A table of crystals of space group P6_3/mmc with band gaps

The band gaps below are computed values. We got them with PBEsol in Elk, for 8 crystals of space group P6_3/mmc. Before these runs, the structures had already been relaxed, using PBE+D3(BJ). One column doesn't come from the calculations: the mean atomic mass. You get that from the formula.

```
crystal  mean atomic mass (u)  band gap (eV)
TaTe2                  145.38           0.00
WSe2                   113.93           0.83
TaSe2                  112.96           0.00
MoSe2                   84.63           0.70
TaS2                    81.69           0.00
RuS2                    55.06           0.00
MoS2                    53.36           0.72
ZnO                     40.69           0.62
```

Compare WSe2 and TaSe2. The mean atomic mass is almost the same, 113.93 u and 112.96 u. The band gap isn't: 0.83 eV against 0.00 eV. In this set of crystals, the mean atomic mass and the band gap don't show a clear connection. Mean band gap: 0.00 eV for the 3 crystals that contain tantalum, 0.57 eV for the others. Measured band gaps are usually larger than those from PBEsol.